**Calculated density, band gap and effective electron mass for crystals that contain sulfur**

For 10 crystals that contain sulfur, the density, band gap and effective electron mass were calculated with PBEsol. The calculations were done in GPAW. The table shows the results.

\begin{tabular}{lrrrr}
\hline
crystal & structure & density (g/cm³) & band gap (eV) & electron mass (mₑ) \\
\hline
ZrZn2Cu4GeS8 & Amm2 & 4.426 & 0.516 & 0.17 \\
MgTiSb2S6 & R3 & 3.918 & 0.703 & 1.21 \\
MgHgS2 & R3m & 4.996 & 0.757 & 0.11 \\
Ga4TeSe2S3 & P1 & 4.579 & 0.951 & 0.17 \\
In2CdS4 & spinel & 4.912 & 1.196 & 0.11 \\
GeSnSe3S & P1 & 4.585 & 1.314 & 0.22 \\
Zn3Al3AsP2S3 & Cm & 3.486 & 1.688 & 0.19 \\
KYSO & P2/m & 3.403 & 2.121 & 0.49 \\
Li2ZnSnS4 & I-4 & 3.206 & 2.146 & 0.35 \\
ZnBeS2 & P6\_3mc & 3.436 & 2.712 & 0.40 \\
\hline
\end{tabular}

MgHgS2 has a density of 4.996 g/cm³. This is the highest density in the table. Li2ZnSnS4 has the lowest density, at 3.206 g/cm³. Crystals with a higher density tend to have a smaller effective electron mass. This is a general trend and not a strict rule. Comparing MgTiSb2S6 and Li2ZnSnS4 shows an exception. The density is higher for MgTiSb2S6 (3.918 g/cm³) than for Li2ZnSnS4 (3.206 g/cm³). The effective electron mass, however, is larger for MgTiSb2S6 (1.21 mₑ) than for Li2ZnSnS4 (0.35 mₑ). The mean density differs between two groups. It is 3.639 g/cm³ for the 4 crystals that contain zinc. It is 4.399 g/cm³ for the others.